The formation energy and mean nearest-neighbour distance of 13 crystals that contain antimony were computed at the r2SCAN level with VASP 6.6.1. The table below collects the results. The mean atomic mass was not a result of the calculations. It followed directly from the formula.

```
crystal	structure	formation energy (eV/atom)	mean nearest-neighbour distance (Å)	mean atomic mass (u)
InAgSb2	P-6m2	0.0725	2.9369	116.55
GeSb2Te2Se2	I-4m2	-0.0385	2.8827	104.18
Al2GaIn2Sb4As	C2	-0.2658	2.6552	91.53
Ta4Fe4BiSb3	P-43m	-0.0781	2.5662	126.79
LaAg2SbSe2O2	P4mm	-1.4221	2.5201	83.29
Al4Tl4SbAs3P4	P3m1	-0.1658	2.5147	87.24
Nb2Cd3SbP3	R3m	-0.0331	2.5139	81.97
Ca2MgSbN	P4/mmm	-1.1198	2.4959	48.05
GaIn3Sb3N	Amm2	-0.0201	2.4179	99.18
AlBSbAs	Pm	0.0972	2.2938	58.62
Zr2SbAs3S12	Pm	-0.5575	2.2353	50.76
Al4SbAsN2	P-42m	-0.5719	2.1007	41.58
Li2SbAsO6	R-3	-1.8260	1.8952	30.66
```

As a tendency, the mean atomic mass was higher for crystals with a larger mean nearest-neighbour distance. One exception was LaAg2SbSe2O2: its mean nearest-neighbour distance was larger than that of GaIn3Sb3N (2.5201 Å against 2.4179 Å), yet its mean atomic mass was lower (83.29 u against 99.18 u). Although Al4Tl4SbAs3P4 and Ca2MgSbN were nearly matched in mean nearest-neighbour distance (2.5147 Å against 2.4959 Å), the mean atomic mass came out at 87.24 u for Al4Tl4SbAs3P4 and 48.05 u for Ca2MgSbN. At 2.9369 Å, InAgSb2 showed the largest mean nearest-neighbour distance of the table. Li2SbAsO6 showed the smallest mean nearest-neighbour distance, at 1.8952 Å.